Using SIESTA 5.4.2 at the revPBE level, we have calculated the band gaps of 15 crystals of space group R3, and the table below sets them side by side. The geometries entering these calculations come from a prior relaxation with PBEsol. The mean atomic mass listed in the table follows from the formula of each crystal and does not depend on the calculations.

| crystal | band gap (eV) | mean atomic mass (u) |
|---|---|---|
| YAl3O6 | 5.1 | 26.58 |
| NaLiTaNbO6 | 4.2 | 39.98 |
| TiIn3O6 | 0.0 | 48.83 |
| TaNbH2O6 | 2.3 | 37.19 |
| Co3RuSi4 | 0.0 | 48.78 |
| NaLiNb2O6 | 4.0 | 31.17 |
| Na2TaNbO6 | 2.6 | 41.58 |
| Al3InO6 | 3.8 | 29.18 |
| Al3BiO6 | 2.7 | 38.59 |
| Si3Ge3N8 | 3.2 | 29.59 |
| Li2TaNbO6 | 3.5 | 38.37 |
| Al4Pt3Ir | 0.0 | 110.67 |
| Ti3InO6 | 0.0 | 35.44 |
| ScAl3O6 | 5.2 | 22.19 |
| Hf3Si3N8 | 2.8 | 52.27 |

We can see a general tendency here: where the mean atomic mass is higher, the band gap is mostly smaller. Looking closely, Hf3Si3N8 and Ti3InO6 do not fit the pattern. The mean atomic mass is 52.27 u for Hf3Si3N8 and 35.44 u for Ti3InO6, while the band gap is 2.8 eV for Hf3Si3N8 and 0.0 eV for Ti3InO6, so the band gap of Hf3Si3N8 is larger. For the 3 crystals that contain indium, the mean band gap is 1.3 eV, and for all the others it is 3.0 eV. The band gaps obtained with revPBE generally fall below the measured ones.